### Values of distance to the site's neighbours, change in volume per atom and substitution energy for antimony-doped crystals

The table lists 15 antimony-doped crystals together with their distance to the site's neighbours, change in volume per atom and substitution energy. All values were calculated with PBEsol in GPAW.

```
crystal	crystal structure	defect	mean distance to neighbours (Å)	change in volume (%)	substitution energy (eV)
Zn2SeS	R3m	Sb-doped, cell of 28 atoms	2.7670	3.28	2.871
SnF2	P4_12_12	Sb-doped, cell of 24 atoms	2.1467	-0.13	2.206
MgGeP2	I-42d	Sb-doped, cell of 32 atoms	2.5784	2.02	1.461
Cu2ZnSnS4	I-42m	Sb-doped, cell of 32 atoms	2.5371	0.66	1.214
Cd3Hg3Te4S2	Pm	Sb-doped, cell of 24 atoms	2.7261	-0.58	1.193
Si	R-3m	Sb-doped, −2.4% biaxial strain in the (111) plane, cell of 32 atoms	2.5390	1.10	0.997
Si5Ge9	R3m	Sb-doped, cell of 42 atoms	2.6226	1.41	0.965
Si11Ge	P3m1	Sb-doped, cell of 48 atoms	2.5544	0.79	0.900
Si7Ge	P2_1/m	Sb-doped, cell of 32 atoms	2.5661	1.39	0.868
SiGe3	P6_3mc	Sb-doped, cell of 32 atoms	2.6323	2.14	0.678
Ga5BAs6	Pmm2	Sb-doped, cell of 24 atoms	2.5785	1.95	0.620
Si3GeSn	Cm	Sb-doped, cell of 30 atoms	2.5978	-0.16	0.613
Si3Ge5Sn2	I-4m2	Sb-doped, cell of 30 atoms	2.6695	2.42	0.612
GeC3O8	C2	Sb-doped, cell of 24 atoms	2.0182	20.54	-0.324
Li3Bi	P6_3/mmc	Sb-doped, cell of 24 atoms	2.9099	-1.16	-0.332
```

We find no clear trend connecting distance to the site's neighbours and substitution energy for these crystals. Averaged over the 3 crystals that contain sulfur, the substitution energy is 1.759 eV. Averaged over all other crystals, it is 0.772 eV. The defects have no charge. When atoms are added or removed, they are exchanged with the pure elements, and the energies are given on that basis.